### Distance to the site's neighbours, substitution energy, density of states near the Fermi level and change in volume per atom of point defects in crystals that contain aluminium

For 10 point defects in crystals that contain aluminium, the table gives the distance to the site's neighbours, substitution energy, density of states near the Fermi level and change in volume per atom as calculated with PBEsol in VASP 6.6.1.

\begin{tabular}{lrrrrrr}
\hline
crystal & crystal structure & defect & mean distance to neighbours (Å) & substitution energy (eV) & DOS within 0.4 eV of the Fermi level (states/eV per atom) & change in volume (\%) \\
\hline
AlAg & R-3m & Au-doped, cell of 32 atoms & 2.842 & -0.53 & 0.3 & 0.1 \\
Al2CuAg & P4mm & Au-doped, cell of 32 atoms & 2.778 & -0.48 & 0.4 & 0.0 \\
Al7Co & P2/m & Cu-doped, cell of 32 atoms & 2.784 & -0.19 & 0.5 & -1.1 \\
TiTaAl2 & P4/mmm & Ga-doped, cell of 32 atoms & 2.823 & -0.07 & 0.6 & -0.2 \\
La3Al11 & Immm & Sn-doped, cell of 28 atoms & 3.136 & -0.01 & 0.4 & 1.4 \\
HfAl3 & I4/mmm & Si-doped, cell of 32 atoms & 2.863 & 0.00 & 0.3 & -0.5 \\
AlNi & CsCl type & Ru-doped, cell of 32 atoms & 2.520 & 0.02 & 0.4 & 1.0 \\
Al2Cu & Immm & Sn-doped, cell of 27 atoms & 2.824 & 0.85 & 0.3 & 2.6 \\
Al4CoNi3 & P4/mmm & Au-doped, cell of 32 atoms & 2.587 & 0.99 & 0.5 & 2.6 \\
Al2Mo3C & P4\_132 & Si-doped, cell of 24 atoms & 2.396 & 1.20 & 0.6 & 4.8 \\
\hline
\end{tabular}

A larger change in volume per atom mostly goes with a higher substitution energy in this table. Against this tendency, Au-doped AlAg has a larger change in volume per atom than Si-doped HfAl3 (0.1 % against −0.5 %) and still a lower substitution energy (−0.53 eV against 0.00 eV). The change in volume per atom ranges from −1.1 % for Cu-doped Al7Co to 4.8 % for Si-doped Al2Mo3C. Each defect is neutral, and its energy is counted for atoms exchanged with the pure elements.